# Computed values of outward shift of the neighbours, density of states near the Fermi level, maximum shift of a host atom and defect formation energy for point defects in crystals that contain tantalum

The following table holds calculated outward shift of the neighbours, density of states near the Fermi level, maximum shift of a host atom and defect formation energy for 13 point defects in crystals that contain tantalum. The calculations used PBEsol and were run in GPAW 26.7.0.

| crystal | crystal structure | defect | mean outward shift of neighbours (Å) | DOS within 0.4 eV of the Fermi level (states/eV per atom) | max. shift of a host atom (Å) | defect formation energy (eV) |
|---|---|---|---|---|---|---|
| TaWMo | I4mm | Mo-on-W antisite, cell of 27 atoms | 0.0 | 0.433 | 0.005 | -0.1 |
| HfTaC2 | P4/mmm | Hf-on-Ta antisite, cell of 32 atoms | 0.0 | 0.228 | 0.037 | -0.7 |
| TaNbW2C4 | P3m1 | Nb-on-Ta antisite, cell of 32 atoms | 0.0 | 0.355 | 0.043 | 0.0 |
| ZrTaC2 | Pmm2 | Ta-on-Zr antisite (site 1 of 3), cell of 24 atoms | 0.0 | 0.285 | 0.049 | 0.6 |
| HfTi2TaSi8 | Pm | Hf-on-Ti antisite (site 2 of 2), cell of 24 atoms | 0.0 | 0.350 | 0.062 | 0.1 |
| ScTaC2 | P6_3/mmc | Ta-on-Sc antisite, cell of 32 atoms | -0.1 | 0.292 | 0.065 | -0.5 |
| TiTaAl2 | Pmmm | Al-on-Ta antisite, cell of 32 atoms | 0.0 | 0.609 | 0.072 | -0.2 |
| TaVBe2B2 | P-6m2 | B vacancy, cell of 23 atoms | -0.1 | 0.322 | 0.099 | 3.1 |
| TaNb2Al9 | Immm | Nb vacancy, cell of 35 atoms | 0.0 | 0.224 | 0.132 | 2.5 |
| HfTa2Ge6 | C222 | Ta vacancy, cell of 35 atoms | -0.1 | 0.313 | 0.133 | 2.8 |
| Ta2Si | I4/mcm | Ta vacancy, cell of 23 atoms | 0.0 | 0.582 | 0.180 | 3.2 |
| Ta5Ge3 | I4/mcm | Ta vacancy (4-fold site), cell of 31 atoms | -0.3 | 0.382 | 0.263 | 1.6 |
| ScTaGa2Pt2 | Pmc2_1 | Ga-on-Sc antisite, cell of 24 atoms | 0.0 | 0.592 | 0.409 | 2.5 |

As a tendency, the defect formation energy is higher in those crystals whose maximum shift of a host atom is larger. The Ta vacancy in Ta5Ge3 and the B vacancy in TaVBe2B2 go against this tendency: the Ta vacancy in Ta5Ge3 has the larger maximum shift of a host atom of the two (0.263 Å against 0.099 Å), yet its defect formation energy, 1.6 eV, is lower than that of the B vacancy in TaVBe2B2, 3.1 eV. Likewise, the Ta-on-Sc antisite in ScTaC2 has the larger maximum shift of a host atom when compared with the Nb-on-Ta antisite in TaNbW2C4 (0.065 Å against 0.043 Å), but the defect formation energy of the Ta-on-Sc antisite in ScTaC2, -0.5 eV, is lower than that of the Nb-on-Ta antisite in TaNbW2C4, 0.0 eV. All defects are taken as neutral. Their energies are given for atoms exchanged with the pure elements.